Here we turn to 21 crystals that contain sulfur, whose effective electron mass and bulk modulus were calculated with PBE. All calculations were made in the unnamed code, and the table below sets out the results.

<table>
<tr><th>crystal</th><th>structure</th><th>electron mass (mₑ)</th><th>bulk modulus (GPa)</th></tr>
<tr><td>Li3PSe2S2</td><td>Fmm2</td><td>0.647</td><td>18.01</td></tr>
<tr><td>Ag4GeCS6</td><td>Cm</td><td>0.519</td><td>18.67</td></tr>
<tr><td>Ge3SnTe2SeS</td><td>Pm</td><td>0.373</td><td>25.33</td></tr>
<tr><td>Ga2Te2S</td><td>Cc</td><td>0.183</td><td>25.38</td></tr>
<tr><td>Sc2HgS4</td><td>P-42m</td><td>0.282</td><td>26.79</td></tr>
<tr><td>NbAu3Se3S</td><td>R3m</td><td>0.208</td><td>32.26</td></tr>
<tr><td>Na2LiBi3S6</td><td>C2/m</td><td>0.251</td><td>40.68</td></tr>
<tr><td>Mg3TeS2</td><td>P3m1</td><td>0.237</td><td>45.38</td></tr>
<tr><td>Li2Ag2SO</td><td>Immm</td><td>0.347</td><td>45.55</td></tr>
<tr><td>Cd6TeSe2S3</td><td>Cm</td><td>0.078</td><td>46.25</td></tr>
<tr><td>MgCd2Se2S</td><td>I-4m2</td><td>0.133</td><td>47.41</td></tr>
<tr><td>Zn3CdTe2SeS</td><td>Cm</td><td>0.083</td><td>48.12</td></tr>
<tr><td>LiIn2CuS4</td><td>I-4</td><td>0.153</td><td>49.12</td></tr>
<tr><td>Cu3AgSO</td><td>R3m</td><td>0.672</td><td>51.77</td></tr>
<tr><td>Mg2PbSe2S</td><td>P-3m1</td><td>0.327</td><td>58.40</td></tr>
<tr><td>Zn3HgSeS3</td><td>P3m1</td><td>0.102</td><td>59.61</td></tr>
<tr><td>GaCuSeS</td><td>Cc</td><td>0.070</td><td>67.19</td></tr>
<tr><td>Ti4SN4O</td><td>Cm</td><td>1.012</td><td>68.13</td></tr>
<tr><td>CrAlCdS4</td><td>Imma</td><td>0.406</td><td>80.63</td></tr>
<tr><td>Cu4SO</td><td>P-43m</td><td>0.589</td><td>85.60</td></tr>
<tr><td>ScBSO2</td><td>Cc</td><td>1.595</td><td>112.27</td></tr>
</table>

If one sorts the table by bulk modulus, the effective electron mass shows no clear pattern along the list. The bulk modulus of GaCuSeS (67.19 GPa) is close to that of Ti4SN4O (68.13 GPa). Their effective electron mass, however, differs clearly, 0.070 mₑ against 1.012 mₑ.